## The density of states near the Fermi level and Fermi velocity of crystals of the CsCl type that contain molybdenum

The entries of the following table give the density of states near the Fermi level and Fermi velocity of 7 crystals of the CsCl type that contain molybdenum, as computed with r2SCAN in GPAW. Unlike the other columns, the mean atomic mass does not come from the calculations. It is fixed by the formula of each crystal.

| crystal | mean atomic mass (u) | DOS within 0.2 eV of the Fermi level (states/eV per atom) | mean Fermi velocity (×10⁵ m/s) |
|---|---|---|---|
| WMo | 140 | 0.469 | 6.53 |
| NbMo | 94 | 0.571 | 8.57 |
| TaMo | 138 | 0.619 | 7.59 |
| CoMo | 77 | 0.788 | 5.03 |
| RuMo | 99 | 1.170 | 4.88 |
| AgMo | 102 | 1.282 | 4.16 |
| IrMo | 144 | 1.826 | 4.22 |

- Of the crystals listed, NbMo has the highest Fermi velocity (8.57 ×10⁵ m/s), while the lowest Fermi velocity belongs to AgMo (4.16 ×10⁵ m/s).
- On the whole, the Fermi velocity runs against the density of states near the Fermi level, with crystals of higher density of states near the Fermi level mostly showing a lower Fermi velocity.
- Comparing NbMo with WMo shows a departure from the tendency: NbMo has the higher density of states near the Fermi level (0.571 states/eV per atom versus 0.469 states/eV per atom) but the higher Fermi velocity (8.57 ×10⁵ m/s versus 6.53 ×10⁵ m/s).